**Computed minimum direct gaps of crystals that contain zinc**

Using GPAW with WC, we calculated the minimum direct gaps of 10 crystals that contain zinc, and the results are collected in the table. Structures used here were relaxed beforehand with PBEsol. Mean atomic mass is not a calculated result but follows from the chemical formula.

| crystal | minimum direct gap (eV) | mean atomic mass (u) |
|---|---|---|
| HfZnCu2Se4 (I-4) | 1.33 | 86 |
| Zn2CdSe2S (I-4m2) | 0.98 | 72 |
| ZnSe (wurtzite) | 1.26 | 72 |
| Zn2HgS3 (Imm2) | 0.92 | 71 |
| ZnSiAs2 (I-42d) | 1.06 | 61 |
| SrZn2P2 (P-3m1) | 0.88 | 56 |
| Zn3P2 (P4_2/nmc) | 0.23 | 52 |
| Zn2SO (Cm) | 1.18 | 45 |
| MgZn2CdO4 (Pm) | 0.75 | 41 |
| BaZnC2O6 (R-3m) | 3.13 | 32 |

Among all entries, BaZnC2O6 shows the largest minimum direct gap (3.13 eV) and Zn3P2 the smallest (0.23 eV). In this set, knowing the mean atomic mass of a crystal says little about its minimum direct gap. Of the entries, 3 contain oxygen. Their mean minimum direct gap is 1.69 eV, against 0.95 eV for the remainder.